Crystals of space group Pmm2, calculated band gaps

For 8 crystals of space group Pmm2 we have calculated the band gaps with WC, and the runs were done in GPAW. The results are tabulated below. Before these calculations, all structures were relaxed with PBE. No calculation was needed for the mean atomic mass, which is fixed by the formula.

```
crystal,band gap (eV),mean atomic mass (u)
SrHf2PbO6,3.25,74.78
Li3Ag3Sn2,0.00,72.73
SrZr2PbO6,3.26,57.33
Na4ZnFe3As4,0.00,52.05
BaSrZr2O6,3.15,50.34
SrTi2PbO6,2.20,48.65
Ba2Ti2SO5,1.27,48.24
Nb2O5,1.31,37.97
```

No obvious pattern links the mean atomic mass of these crystals to their band gap. Replacing one element by its heavier neighbour in the same group does not shift the band gap consistently one way, as SrTi2PbO6 2.20 eV, SrZr2PbO6 3.26 eV, SrHf2PbO6 3.25 eV shows.

With WC, calculated band gaps generally come out smaller than measured.